## Computed work function and density of states near the Fermi level of selected films with (100) faces

For 14 films with (100) faces, the work function and density of states near the Fermi level were calculated with CP2K at the PBEsol level. The results are given in the table. The geometries used were obtained from a preceding relaxation with r2SCAN.

| crystal | crystal structure | film | work function (eV) | DOS within 0.2 eV of the Fermi level (states/eV per atom) |
|---|---|---|---|---|
| SrCu2As2(100) | I4/mmm | 4.1 Å | 3.5 | 0.447 |
| Si2GeSnC2(100) | I-4m2 | 6.9 Å | 4.7 | 0.241 |
| Nb5W2(100) | I4/mmm | 4.8 Å | 3.8 | 0.845 |
| Ta6Nb(100) | C2/m | 15.4 Å | 4.3 | 1.283 |
| NiIrSi2(100) | Pmn2_1 | 3.4 Å | 4.6 | 0.698 |
| Al3Ni2Ru(100) | Cmmm | 4.0 Å | 4.8 | 0.746 |
| RuRe3(100) | Imm2 | 4.1 Å | 4.7 | 0.907 |
| Nb2CN(100) | Imm2 | 8.9 Å | 4.0 | 0.579 |
| NbW2Mo3(100) | C2/m | 9.5 Å | 4.3 | 0.786 |
| MgPd2Pt5(100) | I4/mmm | 5.8 Å | 5.3 | 1.438 |
| Nb2Ni(100) | I4/mcm | 12.3 Å | 3.8 | 1.187 |
| Y2Ni2Ge(100) | Immm | 4.1 Å | 3.4 | 0.824 |
| LuCoCuP2(100) | I-4m2 | 5.6 Å | 4.3 | 0.633 |
| Hf2TaSi2(100) | P4/mbm | 16.9 Å | 4.1 | 0.639 |

Of all entries, MgPd2Pt5(100) has the highest density of states near the Fermi level and Si2GeSnC2(100) the lowest, with 1.438 states/eV per atom and 0.241 states/eV per atom respectively. No clear relation between the work function and the density of states near the Fermi level is apparent in this table. For the 3 entries that contain silicon, the density of states near the Fermi level averages 0.526 states/eV per atom. The remaining entries average 0.880 states/eV per atom.